This report covers 8 crystals that contain molybdenum. For each of them I calculated the density and minimum optical phonon frequency with PET-MAD-S 1.6 in UPET 0.3.1, and the table gives the values.

| crystal | structure | density (g/cm³) | min. optical phonon at Γ (cm⁻¹) |
|---|---|---|---|
| MoC2 | P6_222 | 7.5 | -648.45 |
| ZrMoO5 | Pm | 4.7 | -288.82 |
| ZrMo4N5 | Immm | 8.5 | -247.14 |
| TiMo3N4 | P2/m | 8.2 | -216.40 |
| Ru2Mo3N5 | P-6m2 | 9.0 | -146.84 |
| W2Mo2BP | P2_1 | 11.9 | 97.64 |
| TaMo | Cmmm | 13.7 | 142.80 |
| VMo3 | Immm | 9.3 | 166.34 |

As far as I can see, the minimum optical phonon frequency tends to follow the density: where the density is higher, the minimum optical phonon frequency is usually higher too. I note an exception in MoC2 compared with ZrMoO5: its density is higher (7.5 g/cm³ versus 4.7 g/cm³), while its minimum optical phonon frequency is lower (-648.45 cm⁻¹ versus -288.82 cm⁻¹).

In the table of phonon frequencies, I list imaginary frequencies as negative numbers. A negative entry therefore means that the structure is not stable in this form.